The values of surface energy, mean nearest-neighbour distance and work function in this table are calculated, not measured. They come from PBEsol runs in Quantum ESPRESSO 7.5 for 8 films with (100) faces.

| crystal | crystal structure | film | surface energy (J/m²) | mean nearest-neighbour distance (Å) | work function (eV) |
|---|---|---|---|---|---|
| OsS2(100) | Pnnm | 13.5 Å | 2.35 | 2.256 | 4.954 |
| NiPtSi2(100) | Pmn2_1 | 7.0 Å | 1.88 | 2.301 | 4.928 |
| NiRuSi2(100) | P2_1 | 9.1 Å | 2.81 | 2.333 | 4.559 |
| Ti2AlCo4Ag(100) | Cmmm | 15.1 Å | 2.50 | 2.449 | 4.548 |
| HfNiGe2(100) | Pmn2_1 | 5.8 Å | 1.45 | 2.507 | 4.389 |
| ZnAl4Cu(100) | I422 | 9.1 Å | 1.22 | 2.494 | 4.261 |
| NbVO4(100) | I-4m2 | 5.8 Å | 0.81 | 1.882 | 3.981 |
| LaCoAgGe2(100) | I-4m2 | 8.4 Å | 1.24 | 2.523 | 3.624 |

The work function and the surface energy tend to rise together. Some crystals do not follow this. Compare OsS2(100) with NiRuSi2(100). The work function of OsS2(100) is larger, at 4.954 eV versus 4.559 eV. Its surface energy, at 2.35 J/m² versus 2.81 J/m², is lower all the same.

Likewise, NiPtSi2(100) has a larger work function than Ti2AlCo4Ag(100), at 4.928 eV compared with 4.548 eV. Its surface energy of 1.88 J/m² is nevertheless lower than the 2.50 J/m² of Ti2AlCo4Ag(100). The highest surface energy here is 2.81 J/m², for NiRuSi2(100). The lowest is 0.81 J/m², for NbVO4(100).